Crystals that contain titanium, densities of states near the Fermi level

Calculated values of the densities of states near the Fermi level follow for 16 crystals that contain titanium. The method is PBE, and the program is FLEUR. The geometries come from an earlier relaxation with r2SCAN. Mean atomic masses are obtained from the formulas, independently of any calculation.

| crystal | mean atomic mass (u) | DOS within 0.2 eV of the Fermi level (states/eV per atom) |
|---|---|---|
| HfTiC2 (C2/m) | 62.6 | 0.148 |
| Sr2TiNbO6 (P4/mmm) | 41.2 | 0.197 |
| ZrTiN2 (P-6m2) | 41.8 | 0.288 |
| TiTaSi2Ge2 (F222) | 71.7 | 0.289 |
| TiSi2 (Fddd) | 34.7 | 0.368 |
| ZrTi4N5 (Immm) | 35.3 | 0.427 |
| TiNbN2 (P4/mmm) | 42.2 | 0.481 |
| ZrTiSi2 (Pmmm) | 48.8 | 0.515 |
| TiPt3Si4 (Pm) | 93.2 | 0.549 |
| Ti3NbSi4 (Pmmm) | 43.6 | 0.618 |
| Ti2CdC (P6_3/mmc) | 55.0 | 0.618 |
| Ti3Hg (Pm-3n) | 86.0 | 0.857 |
| Ti4W2CN (P-3m1) | 73.1 | 0.874 |
| TiTaMo2 (Heusler) | 105.2 | 1.204 |
| Ti3Ir (Pm-3n) | 84.0 | 1.377 |
| TiTaNb2 (Heusler) | 103.7 | 1.868 |

The highest density of states near the Fermi level belongs to TiTaNb2 (1.868 states/eV per atom), the lowest density of states near the Fermi level to HfTiC2 (0.148 states/eV per atom). A higher mean atomic mass generally goes with a higher density of states near the Fermi level. HfTiC2 and ZrTi4N5 run against this tendency. HfTiC2 has the higher mean atomic mass, 62.6 u against 35.3 u, but its density of states near the Fermi level, 0.148 states/eV per atom, is lower than the 0.427 states/eV per atom of ZrTi4N5. The 3 crystals that contain tantalum have a mean density of states near the Fermi level of 1.120 states/eV per atom. The others have a mean of 0.563 states/eV per atom.